Table of crystals of space group Fm-3m that contain molybdenum with shear modulus and entropy at 298 K

9 crystals of space group Fm-3m that contain molybdenum, each with its shear modulus and entropy at 298 K. The numbers come from my PBEsol calculations in VASP 6.6.1.

| crystal | shear modulus (GPa) | entropy at 298 K (J/(K·mol of atoms)) |
|---|---|---|
| W3Mo | 150.2 | 32 |
| WMo3 | 134.8 | 30 |
| Cr3Mo | 123.3 | 24 |
| CrMo3 | 122.9 | 27 |
| TaMo3 | 115.5 | 29 |
| NbMo3 | 112.3 | 28 |
| VMo3 | 111.7 | 27 |
| Ta3Mo | 69.6 | 37 |
| Ba2ZnMoO6 | 63.4 | 24 |

Of all entries, W3Mo has the highest shear modulus (150.2 GPa) and Ba2ZnMoO6 the lowest (63.4 GPa). Sorting by entropy at 298 K gives no clear order in the shear modulus. In the series VMo3 111.7 GPa, NbMo3 112.3 GPa, TaMo3 115.5 GPa, one element steps down its group, and the shear modulus rises at each step.